A computational survey of maximum shift of a host atom, defect formation energy and density of states near the Fermi level in carbon interstitials

For 13 carbon interstitials, the table lists the maximum shift of a host atom, defect formation energy and density of states near the Fermi level as computed with PBEsol. I ran all calculations in VASP.

\begin{tabular}{lrrrrr}
\hline
crystal & crystal structure & defect & max. shift of a host atom (Å) & defect formation energy (eV) & DOS within 0.4 eV of the Fermi level (states/eV per atom) \\
\hline
RuReB4 & P-6m2 & C interstitial, cell of 25 atoms & 0.8 & 5.470 & 0.23 \\
Hf4CN3 & I4/mmm & C interstitial, cell of 33 atoms & 1.4 & 4.819 & 0.22 \\
Hf2NbCN2 & P3m1 & C interstitial, cell of 25 atoms & 0.2 & 4.262 & 0.28 \\
PdSbSe & P2\_13 & C interstitial, cell of 25 atoms & 1.0 & 4.203 & 0.43 \\
TaNbIn2N4 & P-6m2 & C interstitial, cell of 33 atoms & 0.7 & 3.725 & 0.13 \\
MoN & P6\_3/mmc & C interstitial, cell of 33 atoms & 0.8 & 3.658 & 0.36 \\
SbAs & R3m & C interstitial, cell of 33 atoms & 0.8 & 3.385 & 0.29 \\
MgAg & R-3m & C interstitial, cell of 33 atoms & 0.2 & 2.511 & 0.30 \\
ScSn3 & P6\_3/mmc & C interstitial, cell of 25 atoms & 0.1 & 1.762 & 0.55 \\
Li & bcc & C interstitial, cell of 55 atoms & 0.8 & 1.737 & 0.47 \\
CaIn & I4/mmm & C interstitial, cell of 33 atoms & 0.1 & 1.730 & 0.48 \\
TiSi & Pnma & C interstitial, cell of 33 atoms & 0.2 & 1.597 & 0.44 \\
Pd & P6\_3/mmc & C interstitial, cell of 37 atoms & 0.1 & 0.444 & 1.61 \\
\hline
\end{tabular}

A higher density of states near the Fermi level mostly goes along with a lower defect formation energy in this set. Compare the C interstitial in PdSbSe and the C interstitial in SbAs. The density of states near the Fermi level of the C interstitial in PdSbSe is higher (0.43 states/eV per atom against 0.29 states/eV per atom), but its defect formation energy is higher (4.203 eV against 3.385 eV), contrary to the tendency. I consider neutral defects only, with energies taken relative to the pure elements as the reservoirs for exchanged atoms.